## Crystals of space group P3m1 that contain sulfur: band gaps

Listed below are 13 crystals of space group P3m1 that contain sulfur together with their band gaps. These values were obtained from calculations with PBE0 performed in VASP 6.6.1. These calculations were performed on structures relaxed in advance with PBE. The column for the mean atomic mass was determined by the formula of each compound, not by the calculations.

\begin{tabular}{lrr}
\hline
crystal & band gap (eV) & mean atomic mass (u) \\
\hline
Hg4TeSe2S & 0.68 & 140 \\
Hg3SeS2 & 0.64 & 124 \\
CdPbSeS & 2.51 & 108 \\
Cd4TeSe2S & 1.53 & 96 \\
Zn2Hg2SeS3 & 1.16 & 88 \\
MgCd3Te2S2 & 1.75 & 85 \\
Zn4TeSe2S & 2.04 & 72 \\
Zn5HgS6 & 2.60 & 60 \\
Zn5CdS6 & 3.38 & 53 \\
MnZn4S5 & 2.96 & 48 \\
MgZn5S6 & 4.02 & 45 \\
Mg2SeS & 4.43 & 40 \\
NaLiS2 & 2.99 & 24 \\
\hline
\end{tabular}

On the whole, the band gap decreased as the mean atomic mass increased, so that crystals with a higher mean atomic mass mostly had a smaller band gap. A comparison of CdPbSeS and Zn2Hg2SeS3 gave a contrary result: CdPbSeS had a higher mean atomic mass (108 u, against 88 u for Zn2Hg2SeS3), but its band gap was larger (2.51 eV, against 1.16 eV). Another exception involved MgZn5S6 and NaLiS2. Although MgZn5S6 had the higher mean atomic mass, at 45 u against 24 u for NaLiS2, its band gap of 4.02 eV was larger than the 2.99 eV found for NaLiS2. The band gap ranged from 0.64 eV for Hg3SeS2 to 4.43 eV for Mg2SeS.